Here is what I got for 10 point defects in crystals that contain phosphorus. The table lists their distance to the site's neighbours and change in volume per atom, all calculated with PBE in CP2K.

| crystal | crystal structure | defect | mean distance to neighbours (Å) | change in volume (%) |
|---|---|---|---|---|
| AlP | wurtzite | 25% Sn | 2.6706 | 9.3 |
| CaCdPCl | Pmm2 | 12.5% S | 2.6688 | -0.6 |
| In3SbP2 | C222 | 25% Si | 2.6216 | 1.0 |
| Ta2Nb2AsP3 | Cm | 16.7% Hf | 2.6037 | 0.9 |
| TaNb3As2P2 | Pmm2 | 12.5% Si | 2.5911 | -0.2 |
| Nb6AsP5 | C2 | 16.7% Ti | 2.5488 | -0.5 |
| Al2PN | P3m1 | 11.1% Sn, −2% biaxial strain in the (0001) plane | 2.5328 | 2.1 |
| SrIrP | P2_13 | 25% As | 2.4387 | 2.7 |
| CoP3 | Im-3 | Ir-doped, cell of 32 atoms | 2.3302 | 2.0 |
| Al2AsP | P3m1 | C-doped, cell of 48 atoms | 2.0442 | -2.2 |

In this set, the change in volume per atom and the distance to the site's neighbours don't seem to be connected in any obvious way. The 4 crystals that contain arsenic have a mean change in volume per atom of -0.5 %, the others one of 2.8 %. The change in volume per atom ranges from -2.2 % for C-doped Al2AsP up to 9.3 % for AlP with 25% Sn.